The table lists 8 nickel-doped crystals with their change in volume per atom, distance to the site's neighbours and substitution energy. All values were calculated with SevenNet-0 in SevenNet.

| crystal | crystal structure | defect | change in volume (%) | mean distance to neighbours (Å) | substitution energy (eV) |
|---|---|---|---|---|---|
| Ir3Mo | P6_3/mmc | Ni-doped, cell of 24 atoms | -0.89 | 2.73 | 0.5 |
| Fe2B | I4/mcm | Ni-doped, cell of 24 atoms | -0.13 | 2.49 | 0.4 |
| Sr3CrN3 | P6_3/m | Ni-doped, cell of 28 atoms | -0.66 | 1.91 | 2.5 |
| Hf2Cu | I4/mmm | Ni-doped, −0.8% biaxial strain in the (001) plane, cell of 27 atoms | -0.16 | 2.92 | -0.5 |
| SiC | P6_3mc | Ni-doped, cell of 32 atoms | -0.28 | 1.93 | 3.3 |
| Al5CuWMo | P4/mmm | Ni-doped, cell of 32 atoms | -0.26 | 2.72 | -0.3 |
| PtSi | Pnma | Ni-doped, cell of 32 atoms | -1.26 | 2.62 | 0.3 |
| SiGe | zinc blende | Ni-doped, cell of 54 atoms | -0.65 | 2.26 | 0.4 |

The substitution energy and the distance to the site's neighbours tend to move in opposite directions. A higher substitution energy usually comes with a smaller distance to the site's neighbours. An exception to the trend: Ni-doped Ir3Mo has a higher substitution energy than Ni-doped PtSi (0.5 eV against 0.3 eV), but a larger distance to the site's neighbours (2.73 Å against 2.62 Å).

All defects here are neutral. The energies refer to exchange of atoms with the pure elements.